# Calculated values of volume per atom and Drude plasma energy for crystals of two elements

Using PBE in VASP, we calculate the volume per atom and Drude plasma energy for each of 9 crystals of two elements. The table shows the values.

```
crystal	volume per atom (Å³)	Drude plasma energy (eV)
AgAu3 (Cu3Au type)	17.8	8.0
TaNb (P4/mmm)	18.5	7.8
CoPt (P4/mmm)	13.5	6.8
Al3Co (P4/mmm)	14.2	6.2
AlNi (WC type)	12.6	6.1
Ru5Re (P-62m)	13.9	6.0
AlCo (NiAs type)	12.3	5.3
MnSb (NiAs type)	20.3	4.7
TiGa3 (I4/mmm)	15.9	4.5
```

TiGa3 gives the lowest Drude plasma energy we find in this table, 4.5 eV, while AgAu3 gives the highest Drude plasma energy, 8.0 eV. Sorting by Drude plasma energy leaves the volume per atom without a clear pattern.